Calculated Fermi velocity and formation energy of crystals that contain molybdenum

For 15 crystals that contain molybdenum, we calculated the Fermi velocity and formation energy with PW91, using VASP. The results are collected in the table below.

```
crystal  structure  mean Fermi velocity (×10⁵ m/s)  formation energy (eV/atom)
AgMo       WC type                             5.8                        0.51
AgMo          R-3m                             5.8                        0.50
WMoGe          R3m                             3.6                        0.29
WMoSi          R3m                             3.5                        0.20
NiMo          R-3m                             4.0                        0.18
RuMo       WC type                             4.9                        0.06
W2Mo          Fmmm                             7.2                        0.00
WMo3        P4/mmm                             4.7                        0.00
WMoC           R3m                             5.6                       -0.07
IrMo          R-3m                             6.1                       -0.13
PtMo       WC type                             5.5                       -0.16
IrMo       WC type                             5.6                       -0.21
MoN      NiAs type                             6.7                       -0.46
HfMoPC        P3m1                             3.1                       -0.51
ZrMoN2        R-3m                             4.7                       -0.98
```

The values of the formation energy span a range between ZrMoN2, at -0.98 eV/atom, and AgMo (WC type), at 0.51 eV/atom. Within this table, the Fermi velocity and the formation energy show no clear relation. The formation energy rises steadily through the series WMoC -0.07 eV/atom, WMoSi 0.20 eV/atom, WMoGe 0.29 eV/atom, in which one element moves down its group.